Calculated gap between filled and empty levels and maximum shift of a host atom for zirconium interstitials

Below are 8 zirconium interstitials. Their gap between filled and empty levels and maximum shift of a host atom come from PBE calculations carried out in VASP.

<table>
<tr><th>crystal</th><th>crystal structure</th><th>defect</th><th>gap between filled and empty levels (eV)</th><th>max. shift of a host atom (Å)</th></tr>
<tr><td>Zr3HfO8</td><td>Amm2</td><td>Zr interstitial, cell of 25 atoms</td><td>1.02</td><td>0.196</td></tr>
<tr><td>ZrHfTi2O8</td><td>I-4</td><td>Zr interstitial, cell of 25 atoms</td><td>0.09</td><td>0.495</td></tr>
<tr><td>ZrHf3O8</td><td>Amm2</td><td>Zr interstitial, cell of 25 atoms</td><td>0.94</td><td>0.201</td></tr>
<tr><td>SrZrNb2O8</td><td>C2</td><td>Zr interstitial, cell of 25 atoms</td><td>0.10</td><td>0.310</td></tr>
<tr><td>ZrHfO4</td><td>P-4m2</td><td>Zr interstitial, cell of 25 atoms</td><td>0.92</td><td>0.202</td></tr>
<tr><td>ZrTiPb2O6</td><td>P4mm</td><td>Zr interstitial, cell of 31 atoms</td><td>0.10</td><td>1.855</td></tr>
<tr><td>ZrO2</td><td>P4_2/nmc</td><td>Zr interstitial, cell of 25 atoms</td><td>1.14</td><td>0.202</td></tr>
<tr><td>Zr2HfTiO8</td><td>I-4</td><td>Zr interstitial, cell of 25 atoms</td><td>0.21</td><td>0.289</td></tr>
</table>

Of all entries, the Zr interstitial in ZrO2 has the largest gap between filled and empty levels (1.14 eV) and the Zr interstitial in ZrHfTi2O8 has the smallest (0.09 eV). Crystals with a larger gap between filled and empty levels mostly have a smaller maximum shift of a host atom. The tendency does not hold for the Zr interstitial in ZrO2 and the Zr interstitial in ZrHf3O8. Although the Zr interstitial in ZrO2 has the larger gap between filled and empty levels, 1.14 eV compared with 0.94 eV, its maximum shift of a host atom of 0.202 Å is larger than the 0.201 Å of the Zr interstitial in ZrHf3O8. A mean gap between filled and empty levels of 0.13 eV holds for the 3 crystals that contain titanium, against 0.82 eV for the rest.